For 21 crystals of space group R3m that contain phosphorus I calculated the volume per atom and density with PBE, running the calculations in GPAW. The table lists the results. The mean atomic mass is not a result of the calculations. It follows directly from each formula.

```
crystal	mean atomic mass (u)	volume per atom (Å³)	density (g/cm³)
CdSnBiP	118	32.3	6.1
Y3ZnTlAs3P	88	32.0	4.6
In2SbP	96	31.0	5.1
Hg2PCl	117	30.2	6.4
SnPbAsP	108	30.1	6.0
AlInBiP	95	29.5	5.4
LuYBiP	126	26.0	8.1
ZnSiSbP	62	23.8	4.3
AlGa3As3P	61	23.2	4.4
Ga2AsP	61	22.6	4.5
AlGa3AsP3	50	21.8	3.8
CdRuP2	69	21.1	5.4
GaAlP2	40	21.1	3.1
MgIrP2	70	21.0	5.5
Cu4SnP10	46	18.7	4.1
AlGa3P3N	43	18.5	3.9
BeGeP2	36	17.9	3.3
Ti2AlPt2P	91	17.5	8.6
Ti2AlPd2P	61	17.2	5.9
Zr2Co2SbP	76	17.2	7.3
InBPN	43	14.1	5.0
```

I see a tendency for crystals with a larger volume per atom to have a higher mean atomic mass too, with some exceptions. Compare AlGa3As3P with Ti2AlPt2P. With 23.2 Å³ against 17.5 Å³, AlGa3As3P has a larger volume per atom, yet its mean atomic mass of 61 u is lower than the 91 u of Ti2AlPt2P. For the 3 crystals that contain bismuth, the volume per atom averages 29.3 Å³, against 22.2 Å³ for the remaining ones.